The Poisson's ratio, transverse speed of sound and mean nearest-neighbour distance of crystals of two elements

For 15 crystals of two elements, we collect here the Poisson's ratio, transverse speed of sound and mean nearest-neighbour distance as calculated with SevenNet-0 using SevenNet.

```
crystal,Poisson's ratio,transverse speed of sound (km/s),mean nearest-neighbour distance (Å)
LaZn (CsCl type),0.38,1.5,3.256
LaAs (rock salt),0.32,2.1,3.090
W3Sb7 (Im-3m),0.38,1.7,2.817
FePd3 (Cu3Au type),0.36,2.1,2.757
Fe3Sn (Cu3Au type),0.32,2.7,2.697
NiTe (NiAs type),0.45,1.2,2.653
MgSe (zinc blende),0.32,2.5,2.597
TaFe2 (cubic Laves),0.36,2.0,2.537
TiCu (C2/m),0.41,1.8,2.485
Co13Rh3 (Cmm2),0.37,2.5,2.465
NiAs2 (Pa-3),0.40,1.8,2.403
ZnS (zinc blende),0.31,2.8,2.360
SnC (zinc blende),0.30,3.3,2.202
HfO2 (P2_1/c),0.27,3.0,2.085
SiO2 (P3_121),0.06,4.2,1.626
```

Of all entries, NiTe shows the highest Poisson's ratio, 0.45, and SiO2 the lowest, 0.06. Broadly, crystals with a higher Poisson's ratio tend to have a lower transverse speed of sound. Still, there are departures from the trend, such as TiCu and LaZn. Here TiCu has the higher Poisson's ratio, at 0.41 against 0.38, while its transverse speed of sound is higher, at 1.8 km/s against 1.5 km/s. A similar case is Co13Rh3 compared with LaAs. Although the Poisson's ratio of Co13Rh3 is higher (0.37 versus 0.32), its transverse speed of sound is higher, at 2.5 km/s compared with 2.1 km/s.